This table covers 11 crystals that contain hafnium. For each crystal it gives band gap and maximum zone-centre phonon frequency without LO shift, as calculated with r2SCAN+rVV10 in VASP.

```
crystal    structure  band gap (eV)  max. phonon at Γ, no LO shift (cm⁻¹)
Hf2Se3S         P3m1            0.8                                 306.9
ZrHfSe2S2      P-3m1            0.6                                 333.3
ZrHf2Se6       P-31m            0.7                                 233.7
HfPb       CsCl type            0.0                                 119.8
ZrHf2Se5S       P3m1            0.6                                 303.5
HfSiS         P4/nmm            0.0                                 367.1
ZrHfSe2S2         Pm            0.9                                 310.1
HfSiSe        P4/nmm            0.0                                 341.9
HfSeS         P2_1/m            1.0                                 314.2
HfSnS4         P-3m1            1.4                                 361.3
Hf2TeSe2S       P3m1            0.0                                 296.7
```

The maximum zone-centre phonon frequency without LO shift ranges from 119.8 cm⁻¹ for HfPb to 367.1 cm⁻¹ for HfSiS. In this table the maximum zone-centre phonon frequency without LO shift and the band gap show no clear relation. Averaged over the 8 crystals that contain sulfur, the maximum zone-centre phonon frequency without LO shift is 324.1 cm⁻¹. Averaged over the others, it is 231.8 cm⁻¹. The crystals HfSiS and HfSnS4 have nearly the same maximum zone-centre phonon frequency without LO shift, 367.1 cm⁻¹ and 361.3 cm⁻¹. Their band gap differs clearly, with 0.0 eV for HfSiS and 1.4 eV for HfSnS4.